Young's modulus, mean nearest-neighbour distance and Poisson's ratio for a set of crystals of space group R3m

This table summarises the Young's modulus, mean nearest-neighbour distance and Poisson's ratio of 7 crystals of space group R3m. The values are not measured but were calculated with PBEsol in VASP.

```
crystal    Young's modulus (GPa)  mean nearest-neighbour distance (Å)  Poisson's ratio
YAsO3                       58.5                                 1.89             0.37
CdTe                        37.6                                 2.81             0.35
MgAlSbTe                    48.6                                 2.70             0.32
InBSbN                     120.7                                 1.89             0.29
K4CdAsP                     21.3                                 2.93             0.29
Li3NbTeS3                   14.7                                 2.38             0.27
Al3BAs4                    110.6                                 2.31             0.27
```

Crystals with a higher Young's modulus tend, on the whole, to have a smaller mean nearest-neighbour distance. CdTe departs from this tendency. Its Young's modulus is higher than that of Li3NbTeS3 (37.6 GPa against 14.7 GPa), yet its mean nearest-neighbour distance is larger (2.81 Å against 2.38 Å).

A calculation of this type says nothing about whether a given crystal can be made, and some of those listed here exist only on paper.